Results for crystals of three elements: minimum direct gap and refractive index at 589 nm

Using Elk at the LDA level, I obtained the minimum direct gap and refractive index at 589 nm of 6 crystals of three elements, as listed below. I took the crystal structures from earlier relaxations with HSE06.

| crystal | structure | minimum direct gap (eV) | refractive index at 589 nm |
|---|---|---|---|
| MgSiO3 | R-3 | 6.3 | 1.81 |
| RbCdF3 | cubic perovskite | 4.3 | 1.62 |
| NaCdF3 | cubic perovskite | 4.1 | 1.54 |
| Ba2SnO4 | I4/mmm | 3.1 | 2.22 |
| Ge3PbTe4 | R3m | 0.7 | 5.27 |
| CaAg2S2 | P-3m1 | 0.6 | 2.97 |

The refractive index at 589 nm is highest for Ge3PbTe4, with 5.27, and lowest for NaCdF3, with 1.54. The minimum direct gap and the refractive index at 589 nm tend to move in opposite directions: where the minimum direct gap is larger, the refractive index at 589 nm is mostly lower. Not every pair follows this. For MgSiO3 the minimum direct gap is 6.3 eV and for NaCdF3 it is 4.1 eV, so MgSiO3 has the larger minimum direct gap, yet the refractive index at 589 nm of MgSiO3, 1.81, is higher than that of NaCdF3, 1.54.